Using PBE+D3(BJ) as implemented in VASP 6.6.1, the mean nearest-neighbour distance and formation energy were computed for 7 crystals of space group R-3m that contain oxygen. The table summarizes these values.

```
crystal   mean nearest-neighbour distance (Å)  formation energy (eV/atom)
Ca3P2O8                                  1.72                      -2.983
Ca3As2O8                                 1.84                      -2.331
Bi2SO2                                   2.43                      -0.880
Bi2SeO2                                  2.46                      -0.815
NiO2                                     1.88                      -0.694
Bi2TeO2                                  2.50                      -0.688
Tl2O                                     2.56                      -0.604
```

The values of formation energy span the interval between Ca3P2O8, at -2.983 eV/atom, and Tl2O, at -0.604 eV/atom. The mean nearest-neighbour distance and the formation energy tend to rise together: most crystals with a larger mean nearest-neighbour distance also have a higher formation energy.

A case that does not fit is that of Bi2SO2 and NiO2. The mean nearest-neighbour distance is 2.43 Å for Bi2SO2 and 1.88 Å for NiO2, and the formation energy is -0.880 eV/atom and -0.694 eV/atom, so the crystal with the larger mean nearest-neighbour distance here has the lower formation energy. Grouping the table shows a difference in formation energy: a mean of -0.794 eV/atom for the 3 crystals that contain bismuth, and -1.653 eV/atom for the rest.